Density and mean nearest-neighbour distance across crystals that contain platinum

Logged here are 16 crystals that contain platinum with their density and mean nearest-neighbour distance, computed at the PET-OMat-S level using UPET 0.3.1. No calculation was needed for the mean atomic mass, which is fixed by the formula.

| crystal | structure | density (g/cm³) | mean nearest-neighbour distance (Å) | mean atomic mass (u) |
|---|---|---|---|---|
| In2Pt3 | P6_3/mmc | 13.92 | 2.77 | 162.98 |
| FePt3 | P4/mmm | 17.85 | 2.76 | 160.27 |
| LiZrPt6 | P4/mmm | 16.91 | 2.77 | 158.58 |
| Pt8SiGe3 | I4/mmm | 14.93 | 2.51 | 150.55 |
| Li2Cd2Pd3Pt9 | Fmm2 | 15.47 | 2.74 | 144.60 |
| TaPtSi2 | Pmn2_1 | 11.20 | 2.57 | 108.05 |
| Pd3PtGe4 | Pm | 10.00 | 2.51 | 100.61 |
| AlNiAgPt | Pmmm | 11.26 | 2.66 | 97.16 |
| Cu3Pt | R-3m | 12.30 | 2.57 | 96.43 |
| NiPt3Si4 | Cmc2_1 | 10.78 | 2.38 | 94.53 |
| CoNi2PtMo4 | P4/mmm | 11.47 | 2.64 | 94.40 |
| Ni4Pd3Pt4Si5 | Pm | 10.89 | 2.36 | 92.17 |
| TiCoCuPt | P4mm | 11.29 | 2.57 | 91.36 |
| Fe4Ni3Pt | I4/mmm | 10.32 | 2.56 | 74.32 |
| NiPtRu2Si4 | Pm | 8.62 | 2.39 | 71.03 |
| Fe2Co2Ni7Pt | Pmm2 | 10.15 | 2.48 | 69.62 |

On the whole, crystals with a higher density also have a larger mean nearest-neighbour distance. The tendency is not without exceptions. It does not hold for Pt8SiGe3 against AlNiAgPt: density 14.93 g/cm³ against 11.26 g/cm³, but mean nearest-neighbour distance 2.51 Å against 2.66 Å, so the mean nearest-neighbour distance of Pt8SiGe3 is smaller.